For 6 crystals that contain cobalt, c-axis Drude plasma energy, volume per atom, c-axis product of resistivity and mean free path and density were calculated with PBEsol using VASP 6.6.1. The results are listed below.

| crystal | c-axis Drude plasma energy (eV) | volume per atom (Å³) | c-axis product of resistivity and mean free path (×10⁻¹⁶ Ω m²) | density (g/cm³) |
|---|---|---|---|---|
| CoPd (WC type) | 5.937 | 12.751 | 7.9 | 10.8 |
| CoAuSn2 (P-3m1) | 3.733 | 18.922 | 23.2 | 10.8 |
| Co2RhRu (P3m1) | 5.681 | 12.047 | 6.2 | 11.1 |
| CoRu2 (P-3m1) | 6.027 | 12.456 | 6.6 | 11.6 |
| TiCoCuPt (P4mm) | 1.506 | 12.976 | 67.8 | 11.7 |
| Co2NiIr (P-6m2) | 4.551 | 11.677 | 7.6 | 13.1 |

Volume per atom is largest for CoAuSn2 (18.922 Å³) and smallest for Co2NiIr (11.677 Å³). Crystals with a larger volume per atom mostly have a larger c-axis product of resistivity and mean free path as well. An exception: CoAuSn2 has a volume per atom of 18.922 Å³ against 12.976 Å³ for TiCoCuPt, so the larger value, but a c-axis product of resistivity and mean free path of 23.2 ×10⁻¹⁶ Ω m² against 67.8 ×10⁻¹⁶ Ω m², which is smaller. A similar volume per atom does not mean a similar c-axis product of resistivity and mean free path: CoPd and TiCoCuPt have 12.751 Å³ and 12.976 Å³, but 7.9 ×10⁻¹⁶ Ω m² and 67.8 ×10⁻¹⁶ Ω m².